Calculations with HSE06 in VASP provided the maximum gap near the Fermi level and maximum atomic spin moment of 18 point defects in crystals that contain titanium, which are presented in the following table. All structures were first relaxed using PBEsol, and the present calculations were performed on these relaxed structures.

<table>
<tr><th>crystal</th><th>crystal structure</th><th>defect</th><th>max. gap near the Fermi level (eV)</th><th>max. spin moment of an atom (μB)</th></tr>
<tr><td>TiS2</td><td>–</td><td>S vacancy, sheet, cell of 47 atoms</td><td>0.6</td><td>0.15</td></tr>
<tr><td>Ti2Si3C5</td><td>R3m</td><td>6.67% N</td><td>1.1</td><td>0.17</td></tr>
<tr><td>TiSiO4</td><td>F-43m</td><td>25% Ta</td><td>4.9</td><td>0.30</td></tr>
<tr><td>BaTiO3</td><td>P4mm</td><td>Ba vacancy, cell of 29 atoms</td><td>2.3</td><td>0.41</td></tr>
<tr><td>Ba2SrTi3O9</td><td>Amm2</td><td>Ba vacancy, cell of 29 atoms</td><td>2.7</td><td>0.42</td></tr>
<tr><td>TiO2</td><td>C2</td><td>Cl-doped, cell of 24 atoms</td><td>3.8</td><td>0.49</td></tr>
<tr><td>HfTi3O8</td><td>Cmmm</td><td>Ti vacancy (site 2 of 2), cell of 23 atoms</td><td>2.1</td><td>0.51</td></tr>
<tr><td>TiZnO3</td><td>R3c</td><td>25% Al</td><td>3.8</td><td>0.57</td></tr>
<tr><td>BaSrTi2O6</td><td>I4mm</td><td>8.33% N</td><td>1.2</td><td>0.63</td></tr>
<tr><td>TiGeO4</td><td>Cmmm</td><td>Ti vacancy, cell of 23 atoms</td><td>2.4</td><td>0.67</td></tr>
<tr><td>HfTiO4</td><td>P2_12_12</td><td>Ti vacancy, cell of 23 atoms</td><td>2.0</td><td>0.70</td></tr>
<tr><td>SrTi2PbO6</td><td>P4mm</td><td>8.33% Cl</td><td>1.7</td><td>0.73</td></tr>
<tr><td>TiCdCl6</td><td>–</td><td>Nb-doped, sheet, cell of 32 atoms</td><td>2.3</td><td>0.74</td></tr>
<tr><td>ZrHfTiGeO8</td><td>I-4</td><td>H interstitial, cell of 25 atoms</td><td>3.6</td><td>0.82</td></tr>
<tr><td>Hf3TiO8</td><td>I-42m</td><td>H interstitial, cell of 25 atoms</td><td>3.6</td><td>0.85</td></tr>
<tr><td>HfTiPb2O6</td><td>Pmm2</td><td>Ti-on-Pb antisite, cell of 30 atoms</td><td>1.5</td><td>1.07</td></tr>
<tr><td>HfTi2VO8</td><td>Pm</td><td>W-doped, cell of 24 atoms</td><td>2.1</td><td>1.39</td></tr>
<tr><td>SrTiO3</td><td>cubic perovskite</td><td>25% Gd</td><td>3.6</td><td>6.75</td></tr>
</table>

No consistent tendency in the maximum gap near the Fermi level can be read from the maximum atomic spin moment for this set of crystals. The maximum atomic spin moment ranges from 0.15 μB for the S vacancy in TiS2 to 6.75 μB for SrTiO3 with 25% Gd.